# The density and volume per atom of crystals of two elements

Here we summarize BLYP+D3 calculations in GPAW 26.7.0 of the density and volume per atom for 13 crystals of two elements. Note that the mean atomic mass comes from the formula alone, not from the calculations.

| crystal | structure | mean atomic mass (u) | density (g/cm³) | volume per atom (Å³) |
|---|---|---|---|---|
| TaS2 | CdI2 type | 81.7 | 6.8 | 19.9 |
| ZnS | wurtzite | 48.7 | 4.1 | 19.6 |
| ZrSe2 | CdI2 type | 83.1 | 5.2 | 26.7 |
| SnS2 | CdI2 type | 60.9 | 4.2 | 24.0 |
| MoP | WC type | 63.5 | 7.2 | 14.6 |
| TaS2 | P6_3/mmc | 81.7 | 6.9 | 19.7 |
| GaN | wurtzite | 41.9 | 5.8 | 12.0 |
| HfS2 | CdI2 type | 80.9 | 5.9 | 22.8 |
| TiO2 | P4_2/mnm | 26.6 | 4.1 | 10.7 |
| GaP | wurtzite | 50.3 | 3.9 | 21.5 |
| ZnO | wurtzite | 40.7 | 5.5 | 12.3 |
| SiO2 | R32 | 20.0 | 2.0 | 16.4 |
| SnSe2 | CdI2 type | 92.2 | 5.5 | 28.1 |

The volume per atom spans from 10.7 Å³ for TiO2 to 28.1 Å³ for SnSe2. There is a tendency for the mean atomic mass and the volume per atom to rise together, so a higher mean atomic mass usually comes with a larger volume per atom.

One exception is TaS2 (P6_3/mmc), with a mean atomic mass of 81.7 u and a volume per atom of 19.7 Å³, compared with SnS2, with a mean atomic mass of 60.9 u and a volume per atom of 24.0 Å³. Its mean atomic mass is higher, but its volume per atom is smaller. GaN and SiO2 also go against the tendency. The mean atomic mass of GaN is higher (41.9 u against 20.0 u), but its volume per atom (12.0 Å³) is smaller than that of SiO2 (16.4 Å³). The 3 crystals that contain oxygen have a mean volume per atom of 13.1 Å³, and the others one of 20.9 Å³. For ZrSe2 and TaS2 (P6_3/mmc), the mean atomic mass hardly differs (83.1 u against 81.7 u), whereas the volume per atom does (26.7 Å³ against 19.7 Å³).